For 15 crystals that contain niobium, we calculated the elastic constant C44 and bulk modulus with MACE-MPA-0, using MACE 0.3.16. The results are collected in the table.

```
crystal,structure,C44 (GPa),bulk modulus (GPa)
HfTa2NbN4,P3m1,150.7,329.10
Hf3NbC4,Pm-3m,187.8,295.55
NbAlN2,R-3m,149.0,264.29
ErNbO2,R-3m,131.3,260.05
TiNbRh4,F-43m,101.2,212.88
NbNi3,Cu3Au type,77.5,199.20
NbCuO3,R-3c,66.5,192.94
ZrNbN,P3m1,38.2,174.75
NbAs2,I4/mmm,72.1,170.86
NbAlPb2O6,P4/mmm,98.3,166.22
Ba2YNbO6,Fm-3m,59.2,132.60
KNaTaNbO6,R3,22.1,64.82
NbGe2Sn,P-4m2,4.7,57.71
Nb2Cd3Sb4,P-43m,18.4,57.09
Cs3NbO8,I-42m,11.4,31.30
```

The bulk modulus ranges from 31.30 GPa for Cs3NbO8 to 329.10 GPa for HfTa2NbN4. Crystals with a higher bulk modulus tend to have a higher elastic constant C44 as well. One exception is NbCuO3, whose bulk modulus of 192.94 GPa is higher than the 166.22 GPa of NbAlPb2O6, whilst its elastic constant C44, 66.5 GPa, is lower than 98.3 GPa. If you split the table into the 3 crystals that contain nitrogen and the rest, the mean bulk modulus is 256.05 GPa for the first group and 153.44 GPa for the second.

The calculations say nothing about whether each of these crystals can be made. Some of them have so far existed only on paper.